Table of volume per atom and band gap for crystals that contain selenium

Below are the volume per atom and band gap of 10 crystals that contain selenium, all calculated with PBE using GPAW 26.7.0.

\begin{tabular}{lrrr}
\hline
crystal & structure & volume per atom (Å³) & band gap (eV) \\
\hline
Cd4Se3S & Pm-3m & 22.8 & 0.0 \\
Cd3SeC & Pmmm & 21.7 & 0.0 \\
GaCuSeS & Aem2 & 21.2 & 0.0 \\
PdTeSe & P2\_1/c & 23.1 & 0.0 \\
GaCd2CuSe4 & Cm & 26.2 & 0.0 \\
KTeSeO6 & Imma & 14.4 & 0.0 \\
LiInSe2 & R3m & 27.0 & 0.2 \\
Zn2TeSe & Cm & 26.3 & 0.9 \\
BiSbSe3 & Pnma & 30.0 & 0.9 \\
NaAgBi2P4Se12 & P1 & 28.2 & 1.7 \\
\hline
\end{tabular}

Crystals with a larger volume per atom mostly have a larger band gap as well. Against this trend, LiInSe2 has a band gap of 0.2 eV, which is smaller than the 0.9 eV of Zn2TeSe, although its volume per atom of 27.0 Å³ is larger than the 26.3 Å³ of Zn2TeSe.